# Films with (101) faces that contain nickel: work function, surface energy and density of states near the Fermi level

For 10 films with (101) faces that contain nickel, the work function, surface energy and density of states near the Fermi level were calculated at the PBE level using SIESTA. The results are collected in the following table.

| crystal | crystal structure | film | work function (eV) | surface energy (J/m²) | DOS within 0.2 eV of the Fermi level (states/eV per atom) |
|---|---|---|---|---|---|
| La2InNi2(101) | P4/mbm | 6.9 Å | 2.44 | 1.2 | 0.7 |
| Ta2Ni(101) | I4/mcm | 3.8 Å | 3.75 | 2.9 | 1.2 |
| BaNi2P2(101) | I4/mmm | 7.5 Å | 3.80 | 0.9 | 0.8 |
| Zn2AlNi3(101) | P4/mmm | 8.0 Å | 3.89 | 2.2 | 0.5 |
| KNi2S2(101) | I4/mmm | 3.7 Å | 4.21 | 0.4 | 0.7 |
| SrNi2As2(101) | I4/mmm | 7.7 Å | 4.26 | 0.8 | 0.7 |
| FeNi(101) | P4/mmm | 16.5 Å | 4.57 | 2.5 | 0.8 |
| NiRuSi4(101) | P4/mmm | 9.6 Å | 4.90 | 1.3 | 0.5 |
| CoNiSi4(101) | P4/mmm | 9.3 Å | 4.95 | 1.3 | 0.2 |
| NiPt(101) | P4/mmm | 13.0 Å | 5.10 | 2.0 | 1.6 |

The work function ranges from 2.44 eV for La2InNi2(101) to 5.10 eV for NiPt(101). Within this set, the density of states near the Fermi level does not follow the work function in any clear way.